The table lists the distance to the site's neighbours and change in volume per atom of 11 point defects in crystals that contain manganese, all calculated with SevenNet-l3i5 in SevenNet.

| crystal | crystal structure | defect | mean distance to neighbours (Å) | change in volume (%) |
|---|---|---|---|---|
| MnZnS2 | P3m1 | 25% Cu | 2.32 | -3.86 |
| MnS | R-3m | N-doped, cell of 28 atoms | 2.10 | -6.35 |
| Mn3SnC | Pm-3m | B-doped, cell of 35 atoms | 2.00 | 0.56 |
| MnAu2 | I4/mmm | Ga-doped, cell of 27 atoms | 2.82 | 0.05 |
| MnCo4Ni3 | P-4m2 | 8.33% Cu | 2.52 | 0.11 |
| Mn3Fe3Co2 | P-4m2 | Cr-doped, cell of 32 atoms | 2.45 | -0.27 |
| BaMn2P2 | I4/mmm | C-doped, cell of 25 atoms | 1.99 | -1.57 |
| MnNiP | P-62m | 11.1% Se | 2.43 | 2.37 |
| MnFeCoNi5 | P4/mmm | Cr-doped, cell of 32 atoms | 2.49 | -0.22 |
| Ba2MnMoO6 | Fm-3m | 12.5% Rb | 2.99 | -0.76 |
| MnPbO4 | Cmmm | Cr-doped, −1.2% biaxial strain in the (001) plane, cell of 24 atoms | 1.98 | -0.13 |

The distance to the site's neighbours gives no clear indication of the change in volume per atom here.